Calculations with PBE+D3(BJ), performed in CP2K, yield the band gap, volume per atom and density of the 8 crystals of space group Fmm2 listed below. Unlike the other columns, the mean atomic mass is obtained from the formula and not from calculation.

```
crystal,band gap (eV),volume per atom (Å³),mean atomic mass (u),density (g/cm³)
Ag2AuSn3,0.000,21.748,128.14,9.78
GaIn3Sb2P2,0.000,28.771,89.96,5.19
Ga3InSb2P2,0.000,25.849,78.68,5.05
Sr4BiSb,0.000,37.496,113.54,5.03
Al2GaInSb2As2,0.251,27.330,78.98,4.80
MgZn3Se2S2,1.778,21.982,55.31,4.18
ZnAl2P2I2,0.753,26.817,62.16,3.85
Li3PSe2S2,2.200,20.147,34.23,2.82
```

Crystals with a larger band gap tend to have a lower density. The tendency does not hold for MgZn3Se2S2 and ZnAl2P2I2. With a band gap of 1.778 eV, MgZn3Se2S2 exceeds ZnAl2P2I2 (0.753 eV), but the density of MgZn3Se2S2, 4.18 g/cm³, is higher than that of ZnAl2P2I2, 3.85 g/cm³. The mean band gap is 0.063 eV over the 4 crystals that contain antimony and 1.183 eV over the remaining ones. Calculations with PBE+D3(BJ) tend to yield band gaps below the measured ones. The calculations do not show which of these crystals can actually be prepared. Some have been described only theoretically.